Computed band gap, formation energy, effective hole mass and volume per atom of crystals of space group R3m

Here you will find calculated values of the band gap, formation energy, effective hole mass and volume per atom for 8 crystals of space group R3m. The calculations were done with PBE in ABINIT.

```
crystal,band gap (eV),formation energy (eV/atom),hole mass (mₑ),volume per atom (Å³)
CsKICl,3.8,-1.8043,1.698,45.06
MgCdTeS,0.8,-0.8188,0.268,29.51
Mg2AsF,1.0,-1.3405,0.279,19.08
Ga2CS,0.9,-0.0685,0.290,16.60
ScInN2,1.2,-0.7602,0.929,15.30
HfTiPb2O6,2.7,-2.3891,0.673,13.63
TiSnPb2O6,2.6,-1.7903,0.867,13.51
B2PN,0.3,-0.2621,0.303,8.86
```

Of all crystals in the table, CsKICl has the largest effective hole mass (1.698 mₑ) and MgCdTeS the smallest (0.268 mₑ). Looking at the band gap and the effective hole mass side by side, the two tend to rise together. Not every pair follows the trend. Mg2AsF, whose band gap is larger than that of B2PN (1.0 eV versus 0.3 eV), has an effective hole mass of 0.279 mₑ, which is smaller than the 0.303 mₑ found for B2PN. It is common for PBE to give slightly larger volumes than measurements do, and correspondingly slightly lower densities.